### Crystals that contain lanthanum: density and mean nearest-neighbour distance

What follows is a table of density and mean nearest-neighbour distance for 9 crystals that contain lanthanum, computed with SevenNet-0 in SevenNet 0.13.0.

```
crystal              density (g/cm³)  mean nearest-neighbour distance (Å)
La2ScTiO6 (R-3)                  6.0                                2.106
K3LaBr6 (Fm-3m)                  2.8                                3.212
LaCrPO (P4/nmm)                  5.8                                2.426
LaAl2 (cubic Laves)              4.7                                3.045
LaTaO4 (Cmmm)                    7.0                                2.068
NaLaSn2O6 (I-42m)                6.2                                2.167
Li3LaAsP (P3m1)                  3.9                                2.661
KLaTiO4 (P4/nmm)                 4.7                                2.127
LaMg3 (Fm-3m)                    3.3                                3.244
```

Crystals with a higher density mostly have a smaller mean nearest-neighbour distance, though not in every case. Compare LaCrPO with KLaTiO4: LaCrPO has the higher density, 5.8 g/cm³ against 4.7 g/cm³, while its mean nearest-neighbour distance of 2.426 Å is larger than the 2.127 Å of KLaTiO4. The 5 crystals that contain oxygen have a mean density of 5.9 g/cm³, the others one of 3.7 g/cm³. Of all entries, LaTaO4 shows the highest density, 7.0 g/cm³, and K3LaBr6 the lowest, 2.8 g/cm³.